### Elastic constant C44, shear modulus, elastic constant C12 and formation energy of crystals of three elements

Each row holds one of 10 crystals of three elements, together with its elastic constant C44, shear modulus, elastic constant C12 and formation energy. The values come from MACE-MPA-0 calculations run in MACE 0.3.16.

```json
[
  {"crystal": "Nb2Cd3Bi4", "structure": "P-43m", "C44 (GPa)": 8.9, "shear modulus (GPa)": 8, "C12 (GPa)": 42.5, "formation energy (eV/atom)": 0.37},
  {"crystal": "Co7Ag2Sn3", "structure": "P3m1", "C44 (GPa)": 21.6, "shear modulus (GPa)": 20, "C12 (GPa)": 110.4, "formation energy (eV/atom)": 0.17},
  {"crystal": "Al2NiW", "structure": "Heusler", "C44 (GPa)": 60.5, "shear modulus (GPa)": 41, "C12 (GPa)": 169.8, "formation energy (eV/atom)": -0.03},
  {"crystal": "Nb6InSi", "structure": "Pm-3", "C44 (GPa)": 59.8, "shear modulus (GPa)": 72, "C12 (GPa)": 81.4, "formation energy (eV/atom)": -0.18},
  {"crystal": "MnPtSn", "structure": "P4_2/mmc", "C44 (GPa)": 32.3, "shear modulus (GPa)": 32, "C12 (GPa)": 79.7, "formation energy (eV/atom)": -0.29},
  {"crystal": "GaInP2", "structure": "P3m1", "C44 (GPa)": 28.8, "shear modulus (GPa)": 32, "C12 (GPa)": 52.0, "formation energy (eV/atom)": -0.29},
  {"crystal": "Cr3ReSi4", "structure": "R3", "C44 (GPa)": 129.9, "shear modulus (GPa)": 125, "C12 (GPa)": 126.2, "formation energy (eV/atom)": -0.34},
  {"crystal": "Y2InSn5", "structure": "I4/mmm", "C44 (GPa)": 26.2, "shear modulus (GPa)": 20, "C12 (GPa)": 30.3, "formation energy (eV/atom)": -0.44},
  {"crystal": "TaNb2C3", "structure": "P-3m1", "C44 (GPa)": 222.4, "shear modulus (GPa)": 191, "C12 (GPa)": 209.1, "formation energy (eV/atom)": -0.58},
  {"crystal": "Hf3TiC4", "structure": "Pm-3m", "C44 (GPa)": 187.0, "shear modulus (GPa)": 197, "C12 (GPa)": 124.8, "formation energy (eV/atom)": -0.95}
]
```

As a tendency, formation energy drops as elastic constant C44 grows. Entries with a higher elastic constant C44 generally show a lower formation energy. Against this tendency, Al2NiW has a higher elastic constant C44 than Y2InSn5 (60.5 GPa against 26.2 GPa) but a higher formation energy (−0.03 eV/atom against −0.44 eV/atom).